Crystals that contain molybdenum compared by elastic constant C33, elastic constant C11, volume per atom and maximum zone-centre phonon frequency without LO shift

The table below lists the elastic constant C33, elastic constant C11, volume per atom and maximum zone-centre phonon frequency without LO shift of 19 crystals that contain molybdenum, as calculated with MACE-MPA-0 in MACE 0.3.16.

| crystal | C33 (GPa) | C11 (GPa) | volume per atom (Å³) | max. phonon at Γ, no LO shift (cm⁻¹) |
|---|---|---|---|---|
| TaMoN2 (P6_3/mmc) | 761.92 | 662 | 10.4 | 523 |
| TaMoN2 (P4/mmm) | 509.68 | 349 | 10.7 | 325 |
| ZrHfMo2N4 (P4/mmm) | 508.54 | 412 | 11.2 | 504 |
| Ti2NbMoN4 (P4/mmm) | 435.95 | 418 | 10.1 | 512 |
| TaNb2MoC3 (R3m) | 410.01 | 485 | 12.1 | 594 |
| HfTi2MoN4 (P4/mmm) | 403.35 | 440 | 10.4 | 527 |
| MnMoB2 (I4_1md) | 400.50 | 421 | 9.4 | 740 |
| Cu2Mo (P6/mmm) | 385.75 | 322 | 13.0 | 240 |
| CoRuMo2 (P3m1) | 379.10 | 296 | 14.1 | 205 |
| HfMoN (P3m1) | 363.77 | 338 | 13.4 | 435 |
| NiMoSi2 (P4/mmm) | 341.03 | 302 | 12.6 | 286 |
| TiMo3 (R-3m) | 331.96 | 363 | 15.9 | 260 |
| HfMo2SnO8 (P-4m2) | 313.87 | 389 | 10.9 | 621 |
| ZrHf2MoO8 (P-42m) | 266.83 | 454 | 11.3 | 684 |
| AgMo (WC type) | 260.57 | 198 | 16.5 | 155 |
| AgMo (R-3m) | 236.96 | 218 | 16.5 | 157 |
| Ni2Pt2MoSi4 (P3m1) | 220.49 | 172 | 15.1 | 353 |
| Li2ReMoO6 (R-3) | 168.86 | 225 | 11.0 | 672 |
| La2Al8Mo (P4/mmm) | 117.66 | 129 | 20.9 | 315 |

Of all the crystals listed, TaMoN2 (P6_3/mmc) has the highest elastic constant C33 (761.92 GPa) and La2Al8Mo the lowest (117.66 GPa). By and large, elastic constant C33 and elastic constant C11 rise together in this table, with a higher elastic constant C33 usually meaning a higher elastic constant C11. An exception is TaMoN2 (P4/mmm): its elastic constant C33 is higher than that of ZrHf2MoO8 (509.68 GPa against 266.83 GPa), yet its elastic constant C11 is lower (349 GPa against 454 GPa). Among the crystals listed, 3 contain tantalum. Their elastic constant C33 averages 560.54 GPa, compared with 320.95 GPa for the others.